Here we collect the volume per atom and density of 9 crystals that contain nitrogen. The values come from calculations with PET-OMAD-S, run in UPET 0.3.1. The mean atomic mass is not a calculated result. It follows from the formula.

| crystal | structure | volume per atom (Å³) | mean atomic mass (u) | density (g/cm³) |
|---|---|---|---|---|
| Al2Ga3N5 | Imm2 | 11.02 | 33.32 | 5.0 |
| YAl2Ga3N6 | Cm | 12.00 | 36.34 | 5.0 |
| Ga3AlN4 | P-4m2 | 11.16 | 36.52 | 5.4 |
| Al2GaInN4 | R3m | 11.91 | 36.82 | 5.1 |
| Al5In3N8 | P3m1 | 12.28 | 36.96 | 5.0 |
| YGa2N3 | Cm | 13.40 | 45.06 | 5.6 |
| Ni4N | P-43m | 10.35 | 49.76 | 8.0 |
| Ti3Nb2W3N8 | P3m1 | 10.00 | 62.06 | 10.3 |
| ZrHf3N4 | Cmmm | 11.47 | 85.34 | 12.4 |

A mean density of 5.1 g/cm³ holds for the 5 crystals that contain aluminium. The other crystals have a mean density of 9.1 g/cm³. In most cases, a higher density comes with a higher mean atomic mass. An exception is Ga3AlN4. Its density of 5.4 g/cm³ is higher than the 5.0 g/cm³ of Al5In3N8. Its mean atomic mass of 36.52 u is lower than the 36.96 u of Al5In3N8. Al5In3N8 has heavier atoms, yet it is less dense than Ga3AlN4. Its atoms take up more room, at 12.28 Å³ against 11.16 Å³. That accounts for the difference.